## The maximum atomic spin moments of some crystals of space group P4/mmm

Below are 8 crystals of space group P4/mmm. Their maximum atomic spin moments come from calculations with PBEsol in FLEUR. The relaxation of the structures was done beforehand, with PBE. The mean atomic mass is fixed by the formula. The calculations do not change it.

```
crystal,mean atomic mass (u),max. spin moment of an atom (μB)
Ti2FeCo,52.63,0.75
Mn6GaGe,59.00,1.93
Fe2CoRu,67.92,2.78
MgMnNi4Sn2,68.93,3.51
DyBi2ClO4,84.99,4.90
MnIn2Co,85.88,3.25
DyBi2BrO4,90.55,4.90
DyBi2IO4,96.42,4.89
```

The 3 crystals that contain oxygen have a mean maximum atomic spin moment of 4.90 μB. For the rest, the mean is 2.44 μB. There is a trend in the table. Crystals with a higher mean atomic mass tend to have a larger maximum atomic spin moment. DyBi2IO4 does not fit the trend when compared with DyBi2ClO4. It has the higher mean atomic mass of the two (96.42 u and 84.99 u). However, its maximum atomic spin moment is smaller (4.89 μB and 4.90 μB).